Here are the calculated formation energy, volume per atom and elastic constant C12 for 11 crystals that contain silicon, obtained with PET-MAD-S 1.6 in UPET.

```
crystal             formation energy (eV/atom)  volume per atom (Å³)  C12 (GPa)
W2SiC (P-6m2)                           −0.077                 12.50      154.8
SiSnPb2As4 (I-4)                         0.033                 27.99       54.4
La2Pd3IrSi4 (P4mm)                      −1.009                 18.17       65.0
HfSi4C5 (P3m1)                          −0.219                 11.43      113.1
Si5Ge2C3 (R3m)                           0.248                 13.86       55.6
HfSi5Ge6 (P3m1)                          0.112                 22.46       51.9
NaSiSn (P4/nmm)                          0.116                 26.10       43.6
NaSr2SiBr (P4mm)                        −0.816                 42.90        6.1
Si9Sn (I-4m2)                            0.060                 21.45       33.2
Cd2SiGeN4 (P3m1)                        −0.009                 12.84       83.8
MgSiAsP (R3m)                           −0.228                 22.59       43.2
```

- Crystals with a larger volume per atom mostly have a lower elastic constant C12, though not without exceptions.
- SiSnPb2As4 and Si9Sn go against this. The volume per atom of SiSnPb2As4 is larger (27.99 Å³ against 21.45 Å³), but its elastic constant C12 is higher (54.4 GPa against 33.2 GPa).
- The elastic constant C12 ranges from 6.1 GPa for NaSr2SiBr to 154.8 GPa for W2SiC.
- The mean elastic constant C12 is 107.8 GPa for the 3 crystals that contain carbon and 47.6 GPa for the remainder.